### Crystals of space group I4/mmm: densities of states near the Fermi level

For this exercise I calculated the densities of states near the Fermi level of 18 crystals of space group I4/mmm with LDA, running FLEUR MaX-R8.1, and collected the results in the table below. For the structures themselves I relied on a prior relaxation with PBEsol. I did not calculate the mean atomic mass. It comes directly from the chemical formula.

```json
[
  {"crystal": "La2Sb", "mean atomic mass (u)": 133.2, "DOS within 0.2 eV of the Fermi level (states/eV per atom)": 1.36},
  {"crystal": "CeNi2Ge2", "mean atomic mass (u)": 80.6, "DOS within 0.2 eV of the Fermi level (states/eV per atom)": 1.28},
  {"crystal": "Nb7W", "mean atomic mass (u)": 104.3, "DOS within 0.2 eV of the Fermi level (states/eV per atom)": 1.26},
  {"crystal": "BaMg4", "mean atomic mass (u)": 46.9, "DOS within 0.2 eV of the Fermi level (states/eV per atom)": 0.85},
  {"crystal": "YCo2Ge2", "mean atomic mass (u)": 70.4, "DOS within 0.2 eV of the Fermi level (states/eV per atom)": 0.68},
  {"crystal": "YNi2Si2", "mean atomic mass (u)": 52.5, "DOS within 0.2 eV of the Fermi level (states/eV per atom)": 0.61},
  {"crystal": "SrRh2P2", "mean atomic mass (u)": 71.1, "DOS within 0.2 eV of the Fermi level (states/eV per atom)": 0.58},
  {"crystal": "CaRh2P2", "mean atomic mass (u)": 61.6, "DOS within 0.2 eV of the Fermi level (states/eV per atom)": 0.57},
  {"crystal": "SrPd2Si2", "mean atomic mass (u)": 71.3, "DOS within 0.2 eV of the Fermi level (states/eV per atom)": 0.56},
  {"crystal": "Hg5Te3S2", "mean atomic mass (u)": 145.0, "DOS within 0.2 eV of the Fermi level (states/eV per atom)": 0.47},
  {"crystal": "Zr3Hf2N5", "mean atomic mass (u)": 70.1, "DOS within 0.2 eV of the Fermi level (states/eV per atom)": 0.32},
  {"crystal": "BaAl4", "mean atomic mass (u)": 49.1, "DOS within 0.2 eV of the Fermi level (states/eV per atom)": 0.27},
  {"crystal": "SrAl4", "mean atomic mass (u)": 39.1, "DOS within 0.2 eV of the Fermi level (states/eV per atom)": 0.26},
  {"crystal": "VAl3", "mean atomic mass (u)": 33.0, "DOS within 0.2 eV of the Fermi level (states/eV per atom)": 0.21},
  {"crystal": "TaAl3", "mean atomic mass (u)": 65.5, "DOS within 0.2 eV of the Fermi level (states/eV per atom)": 0.15},
  {"crystal": "NbAl3", "mean atomic mass (u)": 43.5, "DOS within 0.2 eV of the Fermi level (states/eV per atom)": 0.13},
  {"crystal": "MoSi2", "mean atomic mass (u)": 50.7, "DOS within 0.2 eV of the Fermi level (states/eV per atom)": 0.09},
  {"crystal": "YSc4N5", "mean atomic mass (u)": 33.9, "DOS within 0.2 eV of the Fermi level (states/eV per atom)": 0.03}
]
```

The density of states near the Fermi level ranges from 0.03 states/eV per atom for YSc4N5 up to 1.36 states/eV per atom for La2Sb. Crystals with a higher mean atomic mass mostly have a higher density of states near the Fermi level as well. Compare Hg5Te3S2 with BaMg4: with mean atomic mass values of 145.0 u and 46.9 u, the mean atomic mass of Hg5Te3S2 is higher. Its density of states near the Fermi level, however, is lower, at 0.47 states/eV per atom against 0.85 states/eV per atom.